**Table of density, formation energy and volume per atom for crystals of space group C2/m**

Listed below are 8 crystals of space group C2/m with their density, formation energy and volume per atom, as calculated with PBE in the unnamed plane-wave code. The mean atomic mass listed for each crystal followed from its formula and was not computed. Slightly too low densities were expected, since PBE usually gives volumes slightly larger than measured ones.

```
crystal     mean atomic mass (u)  density (g/cm³)  formation energy (eV/atom)  volume per atom (Å³)
Zr2N2O                     45.29              6.1                     -2.0586                12.308
ZrTi5N6                    34.55              5.7                     -1.6851                10.031
InAg3Bi2O6                 79.37              7.5                     -0.8388                17.652
Cd3CuO4                    58.10              7.6                     -0.7806                12.719
NaLi2Bi3S6                 71.35              5.2                     -0.7495                22.721
Al4Ir3                     97.80              9.3                     -0.4843                17.402
KLuAg8Sb4                 111.72              8.1                     -0.1568                22.847
Zr2V2WMo                   94.02              8.9                     -0.1022                17.533
```

The largest volume per atom was calculated for KLuAg8Sb4, at 22.847 Å³, and the smallest volume per atom for ZrTi5N6, at 10.031 Å³. The table showed a tendency for crystals of higher mean atomic mass to have a larger volume per atom. The tendency did not hold for Al4Ir3 and NaLi2Bi3S6. With a higher mean atomic mass (97.80 u against 71.35 u), Al4Ir3 nevertheless had the smaller volume per atom of the two (17.402 Å³ against 22.721 Å³).